## Calculated formation energy and mean nearest-neighbour distance of crystals that contain gallium

The 10 crystals that contain gallium in the table are listed with their formation energy and mean nearest-neighbour distance. These were obtained from calculations with r2SCAN in VASP.

```
crystal        structure  formation energy (eV/atom)  mean nearest-neighbour distance (Å)
Ga3SbAs2            P2/m                      0.0134                                 2.69
Ga3In5Sb5P3           Pm                     -0.2271                                 2.57
BaGa4Sn             P3m1                     -0.2659                                 2.89
GaInTeS             Fmmm                     -0.3245                                 2.79
GaB2P3              Imm2                     -0.3457                                 2.03
Ga4TeSeS2           Amm2                     -0.4321                                 2.49
Ga5InP6             P3m1                     -0.4724                                 2.37
Al3GaIn2As3P3         Cm                     -0.5356                                 2.42
ScGa2N3             Immm                     -0.8383                                 2.11
GaIn3Cd2O8          R-3m                     -1.7458                                 2.10
```

The formation energy and the mean nearest-neighbour distance tend to rise together. GaB2P3 and Al3GaIn2As3P3 run against this tendency. GaB2P3 has the higher formation energy, -0.3457 eV/atom against -0.5356 eV/atom, but its mean nearest-neighbour distance, 2.03 Å, is smaller than the 2.42 Å of Al3GaIn2As3P3. The highest formation energy belongs to Ga3SbAs2 (0.0134 eV/atom), the lowest formation energy to GaIn3Cd2O8 (-1.7458 eV/atom).